Here we have 12 point defects in crystals that contain carbon, and the table gives their distance to the site's neighbours and density of states near the Fermi level as we calculate them with PBEsol in VASP.

| crystal | crystal structure | defect | mean distance to neighbours (Å) | DOS within 0.4 eV of the Fermi level (states/eV per atom) |
|---|---|---|---|---|
| Zr3CN2 | P-3m1 | Ta-doped, cell of 24 atoms | 2.216 | 0.30 |
| ZrC | rock salt | 6.25% Ta | 2.272 | 0.17 |
| HfTa2C3 | Immm | 6.67% B | 2.272 | 0.27 |
| NbSiC2 | R3m | 25% Al | 2.031 | 0.36 |
| BAsC2 | Pmm2 | 6.25% O, +1% biaxial strain in the (100) plane | 1.990 | 0.14 |
| GeSn3C2 | P3m1 | 25% N | 2.233 | 0.25 |
| Zr2AlC | P6_3/mmc | N-doped, cell of 32 atoms | 2.261 | 0.38 |
| Si3C | R-3m | 4.17% P | 2.025 | 0.25 |
| CrMoC2 | P6_3/mmc | Nb-doped, cell of 32 atoms | 2.171 | 0.57 |
| V3WC4 | Pm-3m | 6.25% B | 2.165 | 0.54 |
| Zr2Hf2C3 | R3m | 16.7% Cl | 2.865 | 0.49 |
| Nb2CS2 | – | 12.5% P, sheet | 2.538 | 0.28 |

Of all these crystals, BAsC2 with 6.25% O shows the lowest density of states near the Fermi level at 0.14 states/eV per atom, while Nb-doped CrMoC2 reaches 0.57 states/eV per atom, the highest density of states near the Fermi level here. Knowing the density of states near the Fermi level of a crystal here tells us little about its distance to the site's neighbours.